We ran PBEsol calculations in GPAW 26.7.0 for 13 crystals of space group Fm-3m that contain hydrogen. The table shows the resulting band gap and density.

\begin{tabular}{lrr}
\hline
crystal & band gap (eV) & density (g/cm³) \\
\hline
YH3 & 0.0 & 4.636 \\
LaH3 & 0.0 & 5.685 \\
TiSnH6 & 0.0 & 2.743 \\
K2GaAgH6 & 0.0 & 3.736 \\
Rb2GaAuH6 & 0.0 & 5.787 \\
MgZnAg2H6 & 0.0 & 5.273 \\
K2MgZnH6 & 0.2 & 2.478 \\
Li2MgZnH6 & 0.5 & 1.890 \\
MgZnTl2H6 & 0.6 & 7.057 \\
Sr2FeH6 & 1.2 & 3.967 \\
Ca2OsH6 & 2.7 & 5.029 \\
Mg2OsH6 & 3.3 & 5.638 \\
Cs2PtH6 & 3.8 & 4.497 \\
\hline
\end{tabular}

The density does not follow the band gap in any obvious way. Of all entries, MgZnTl2H6 has the highest density, 7.057 g/cm³. Li2MgZnH6 has the lowest one, 1.890 g/cm³.